The volume per atom and band gap of crystals of three elements

The table lists the volume per atom and band gap of 15 crystals of three elements, all calculated with AM05 in SIESTA.

```
crystal,structure,volume per atom (Å³),band gap (eV)
InBN2,R3m,10.5,0.888
PbTiO3,Amm2,12.4,1.934
K2BrCl,R-3m,34.4,4.649
TaMoC2,P4/mmm,10.5,0.000
NbMoAs2,P-6m2,16.4,0.000
MgZnO2,Pmn2_1,12.0,1.967
SrAl2Si2,P-3m1,22.1,0.000
ScCuS2,I-42d,20.6,1.211
CsPbI3,Cmcm,44.9,2.320
MgGa3Pt,I4mm,17.7,0.000
KInTe2,I4/mcm,34.9,0.975
SnPb3Te4,P4/mmm,33.6,0.372
Ca3BeF8,Cmmm,12.2,5.902
Cu2GeSe3,Imm2,22.1,0.000
Ge2SnO6,C222,18.3,2.306
```

For CsPbI3 the band gap is 2.320 eV and for Ge2SnO6 it is 2.306 eV, almost the same, but the volume per atom reaches 44.9 Å³ and 18.3 Å³ respectively. Across the table, the band gap and the volume per atom appear unrelated.